Calculations with PBE in the unnamed code provided the transverse speed of sound, longitudinal speed of sound and Fermi velocity of the 10 crystals that contain cobalt in the table.

| crystal | structure | transverse speed of sound (km/s) | longitudinal speed of sound (km/s) | mean Fermi velocity (×10⁵ m/s) |
|---|---|---|---|---|
| CoSi2 | fluorite | 3.65 | 7.3 | 7.425 |
| LiAl2Co | Heusler | 4.21 | 7.2 | 5.176 |
| MnCo2Si | Heusler | 3.82 | 7.0 | 5.070 |
| AlCo2W | P4/mmm | 3.54 | 6.1 | 3.874 |
| NbAlCo2 | P4/mmm | 3.45 | 6.4 | 3.707 |
| Co2Au | I4/mmm | 2.12 | 4.3 | 3.457 |
| FeCoNi2 | P4/mmm | 3.39 | 6.2 | 3.256 |
| TiBeCo2 | Heusler | 3.97 | 7.1 | 3.157 |
| CoAu | P4/mmm | 1.91 | 4.0 | 3.007 |
| TaCo3 | Cu3Au type | 3.38 | 5.9 | 2.529 |

- The highest Fermi velocity in the table is found for CoSi2, with 7.425 ×10⁵ m/s. The lowest Fermi velocity is that of TaCo3, with 2.529 ×10⁵ m/s.
- In general, the Fermi velocity is higher where the longitudinal speed of sound is higher.
- An exception is TiBeCo2: its longitudinal speed of sound is higher than that of AlCo2W (7.1 km/s against 6.1 km/s), yet its Fermi velocity is lower (3.157 ×10⁵ m/s against 3.874 ×10⁵ m/s).
- Although the longitudinal speed of sound of LiAl2Co (7.2 km/s) is close to that of TiBeCo2 (7.1 km/s), their Fermi velocity differs markedly: 5.176 ×10⁵ m/s against 3.157 ×10⁵ m/s.